## Calculated net spin moment per atom and volume per atom for crystals of three elements

For 17 crystals of three elements we have calculated the net spin moment per atom and volume per atom with PBE, using VASP, and the results are collected in the following table. The mean atomic mass listed in the table follows from the formula of each crystal and does not depend on the calculations.

```
crystal     structure  net moment per atom (μB)  mean atomic mass (u)  volume per atom (Å³)
Cs2NiBi2         Cmcm                     0.000                 148.5                  41.0
Mg8Sc2Fe       P4/mmm                     0.128                  30.9                  22.3
Hf4MnSb        P4/mcc                     0.000                 148.4                  21.0
TlFe3S3        P6_3/m                     0.857                  66.9                  19.1
Mg10Ni3Pd    P6_3/mmc                     0.000                  37.5                  18.1
V3Ni3Sb4          I-4                     0.293                  81.6                  17.3
CaFe6Bi2         P3m1                     1.729                  88.1                  16.8
LaCo3Si        P4/nmm                     0.000                  68.8                  15.8
Al7In3Co4    P6_3/mmc                     0.000                  54.9                  15.3
Zn8Fe3Cu2       I-42m                     0.192                  62.9                  13.5
Mg6Ni16As7      Fm-3m                     0.000                  55.5                  13.2
Fe2Mo4C         Fd-3m                     0.422                  72.5                  13.0
VWO5             Pmm2                     0.089                  45.0                  12.9
Ta3VO8           Cmmm                     0.266                  60.1                  11.7
ScCrB2       P6_3/mmc                     0.000                  29.6                  11.6
Ti3VO8           Immm                     0.083                  26.9                  10.5
Mn2Co2N          Cmmm                     1.406                  48.3                  10.4
```

A similar volume per atom does not guarantee a similar net spin moment per atom. For Ti3VO8 and Mn2Co2N the volume per atom is 10.5 Å³ and 10.4 Å³, but the net spin moment per atom is 0.083 μB and 1.406 μB. Setting the volume per atom beside the net spin moment per atom, we see no recognizable trend in the values of this table.